Table of change in volume per atom and density of states near the Fermi level, point defects in crystals that contain lithium

Here are change in volume per atom and density of states near the Fermi level of 16 point defects in crystals that contain lithium. Every number comes from a PBEsol calculation in Quantum ESPRESSO 7.5.

```
crystal,crystal structure,defect,change in volume (%),DOS within 0.4 eV of the Fermi level (states/eV per atom)
CaLi2,cubic Laves,"Ba-doped, cell of 24 atoms",2.64,0.773
LiPt7,Fm-3m,"Cu-doped, cell of 32 atoms",-0.59,0.944
LiPd2Ge,Heusler,12.5% Al,-0.17,0.452
Li3Zr2Ir3B,R3m,"S-doped, cell of 36 atoms",1.39,0.496
LiHg,CsCl type,"Au-doped, cell of 32 atoms",-1.27,0.296
Li2Ga,Cmcm,"Hg-doped, cell of 36 atoms",1.34,0.259
LiFeAs,P4/nmm,25% Ga,-0.50,0.628
Li2HfVO4,P4/mmm,25% Ag,5.67,0.258
Ba3LiN,P6_3/mmc,"In-doped, cell of 30 atoms",-2.66,0.786
LiIr3,Imm2,16.7% Pd,0.29,0.693
LiScTaS4,P2/m,25% Cl,8.57,0.380
Li2InPd,F-43m,"Ga-doped, cell of 32 atoms",-1.71,0.372
LiGe,I4_1/amd,16.7% Si,-1.58,0.215
Li3Ag3Sn2,Pmmm,16.7% Zn,-0.40,0.308
LiZn2Ni,Heusler,25% W,1.67,0.434
Li2AlAg,F-43m,"Zn-doped, cell of 32 atoms",-0.15,0.331
```

There is no discernible trend of density of states near the Fermi level with change in volume per atom among these entries. The highest density of states near the Fermi level in the table belongs to Cu-doped LiPt7 (0.944 states/eV per atom), the lowest to LiGe with 16.7% Si (0.215 states/eV per atom).